The table lists the work function and density of states near the Fermi level of 7 films with (010) faces that contain germanium. The values were calculated with PBE in Quantum ESPRESSO 7.5.

| crystal | crystal structure | film | work function (eV) | DOS within 0.2 eV of the Fermi level (states/eV per atom) |
|---|---|---|---|---|
| Si6GeC(010) | Cm | 9.3 Å | 4.881 | 0.25 |
| W2Si2GeC(010) | – | 8 Å, C at the surface | 4.732 | 0.54 |
| Ca2GeSn(010) | Amm2 | 4.7 Å | 2.922 | 1.07 |
| W2Si3Ge(010) | – | 12 Å, Ge at the surface | 4.344 | 0.56 |
| WMoSi2Ge2(010) | Cmmm | 16.2 Å | 4.321 | 0.35 |
| NbWSi2Ge2(010) | Amm2 | 7.0 Å | 4.295 | 0.70 |
| ZrSiGe(010) | Fdd2 | 4.6 Å | 3.851 | 0.73 |

The table shows a tendency. The larger the work function, the lower the density of states near the Fermi level, in most cases. Compare W2Si2GeC(010) and WMoSi2Ge2(010). The work function is 4.732 eV for W2Si2GeC(010) and 4.321 eV for WMoSi2Ge2(010). The density of states near the Fermi level is 0.54 states/eV per atom for W2Si2GeC(010) and 0.35 states/eV per atom for WMoSi2Ge2(010). So W2Si2GeC(010) has the larger work function but the higher density of states near the Fermi level. Si6GeC(010) has the largest work function in the table (4.881 eV). The smallest belongs to Ca2GeSn(010) (2.922 eV).